Recorded below are the density of states near the Fermi level and work function of 14 films that contain phosphorus. Every value was calculated with PBE using GPAW 26.7.0. Before these calculations, all structures were relaxed with PBEsol.

```json
[
  {"crystal": "SiP2(001)", "crystal structure": "Pa-3", "film": "8.5 Å", "DOS within 0.2 eV of the Fermi level (states/eV per atom)": 0.083, "work function (eV)": 4.965},
  {"crystal": "Al5Sb2P3(110)", "crystal structure": "–", "film": "10 Å, Sb at the surface", "DOS within 0.2 eV of the Fermi level (states/eV per atom)": 0.094, "work function (eV)": 4.306},
  {"crystal": "HfCu2P2(0001)", "crystal structure": "P-3m1", "film": "12.1 Å", "DOS within 0.2 eV of the Fermi level (states/eV per atom)": 0.166, "work function (eV)": 4.438},
  {"crystal": "CdGeAsP(11-20)", "crystal structure": "R3m", "film": "6.2 Å", "DOS within 0.2 eV of the Fermi level (states/eV per atom)": 0.298, "work function (eV)": 5.028},
  {"crystal": "Sr3CaCd2P3Br3(110)", "crystal structure": "–", "film": "9 Å, Cd at the surface", "DOS within 0.2 eV of the Fermi level (states/eV per atom)": 0.332, "work function (eV)": 3.905},
  {"crystal": "CoP(001)", "crystal structure": "Pnma", "film": "8.2 Å", "DOS within 0.2 eV of the Fermi level (states/eV per atom)": 0.369, "work function (eV)": 4.848},
  {"crystal": "Pd3P(010)", "crystal structure": "–", "film": "7 Å, Pd at the surface", "DOS within 0.2 eV of the Fermi level (states/eV per atom)": 0.373, "work function (eV)": 4.692},
  {"crystal": "AuPd2P(010)", "crystal structure": "–", "film": "7 Å, Au at the surface", "DOS within 0.2 eV of the Fermi level (states/eV per atom)": 0.396, "work function (eV)": 4.954},
  {"crystal": "TaNbP2(11-20)", "crystal structure": "P-6m2", "film": "9.9 Å", "DOS within 0.2 eV of the Fermi level (states/eV per atom)": 0.494, "work function (eV)": 4.028},
  {"crystal": "In2AsP(11-20)", "crystal structure": "–", "film": "10 Å, In at the surface", "DOS within 0.2 eV of the Fermi level (states/eV per atom)": 0.545, "work function (eV)": 4.500},
  {"crystal": "Ru2AsP(100)", "crystal structure": "Pmn2_1", "film": "8.0 Å", "DOS within 0.2 eV of the Fermi level (states/eV per atom)": 0.642, "work function (eV)": 4.802},
  {"crystal": "Ti3Mo3P2N4(10-10)", "crystal structure": "–", "film": "7 Å, P at the surface", "DOS within 0.2 eV of the Fermi level (states/eV per atom)": 0.644, "work function (eV)": 4.971},
  {"crystal": "VP(10-10)", "crystal structure": "NiAs type", "film": "10.7 Å", "DOS within 0.2 eV of the Fermi level (states/eV per atom)": 0.864, "work function (eV)": 4.724},
  {"crystal": "MoP(11-20)", "crystal structure": "WC type", "film": "9.6 Å", "DOS within 0.2 eV of the Fermi level (states/eV per atom)": 0.899, "work function (eV)": 4.532}
]
```

CdGeAsP(11-20) shows the largest work function in the table (5.028 eV), Sr3CaCd2P3Br3(110) the smallest (3.905 eV). The work function and the density of states near the Fermi level show no evident connection here. The work function hardly separates Pd3P(010) (4.692 eV) from VP(10-10) (4.724 eV), yet the density of states near the Fermi level does, at 0.373 states/eV per atom and 0.864 states/eV per atom.